# Band gaps of crystals that contain silver

The band gaps shown for the following 11 crystals that contain silver were obtained by calculation, with TASK as the method and GPAW as the code. Before these calculations, all structures were relaxed with r2SCAN. The mean atomic mass in the table follows from the chemical formula alone.

| crystal | mean atomic mass (u) | band gap (eV) |
|---|---|---|
| TlAgSe2 (I-42d) | 117.5 | 0.000 |
| GaAgHg2Se2S2 (Fmm2) | 100.1 | 0.911 |
| GaAgHg2SeS3 (Cm) | 94.2 | 1.053 |
| Ag2S (Cmcm) | 82.6 | 2.045 |
| AlAgSiTe2Se2 (C2) | 82.3 | 2.612 |
| InAgS2 (R-3m) | 71.7 | 2.256 |
| Ga2InAg3S6 (C2/m) | 64.2 | 2.042 |
| AgSbO3 (R-3) | 55.5 | 1.408 |
| AgNbO3 (R-3) | 49.8 | 3.159 |
| LiScAg2Cl6 (Fm-3m) | 48.0 | 3.763 |
| AgPO3 (R-3) | 37.4 | 2.372 |

On the whole, the band gap and the mean atomic mass move in opposite directions: a larger band gap mostly goes with a lower mean atomic mass. Compare AlAgSiTe2Se2 with AgSbO3: the band gap is 2.612 eV for AlAgSiTe2Se2 and 1.408 eV for AgSbO3, so AlAgSiTe2Se2 has the larger band gap. Its mean atomic mass, however, is higher, 82.3 u against 55.5 u. The band gap is largest for LiScAg2Cl6 and smallest for TlAgSe2, with values of 3.763 eV and 0.000 eV. Of the crystals listed, 4 contain selenium. Their mean band gap is 1.144 eV, compared with 2.435 eV for the others.

Whether every crystal here can be made is beyond what these calculations show. Some of them exist only on paper.